For 9 crystals that contain zirconium, minimum direct gaps were computed with SIESTA at the PBEsol+U level and are collected below. Before the present calculations, each structure was relaxed with PBEsol. No calculation enters the mean atomic mass, which is fixed by the formula. Some of these crystals exist only on paper, and calculations of this type cannot tell whether all of them can be made.

```
crystal    structure  mean atomic mass (u)  minimum direct gap (eV)
ZrHfTi2S8       P422                 51.83                    0.319
ZrSnPb2O6       Pmm2                 72.03                    2.184
Ba2ZrTiO6      Fm-3m                 50.97                    2.607
ZrTiPb2O6        R3m                 64.95                    2.807
ZrTiO4         P-4m2                 33.85                    2.838
ZrTiO4          P2/c                 33.85                    3.594
Sr2ZrHfO6       Amm2                 54.09                    3.773
ZrHfO4          P2_1                 55.62                    4.098
ZrHfO4         P-4m2                 55.62                    4.250
```

Minimum direct gaps range from 0.319 eV for ZrHfTi2S8 to 4.250 eV for ZrHfO4 (P-4m2). Across these crystals, mean atomic mass does not follow minimum direct gap in any evident way.

Among the 5 crystals that contain titanium, the mean minimum direct gap is 2.433 eV. For all others it is 3.576 eV. With a minimum direct gap of 2.807 eV, ZrTiPb2O6 is close to ZrTiO4 (P-4m2) (2.838 eV). Their mean atomic masses, however, are 64.95 u and 33.85 u.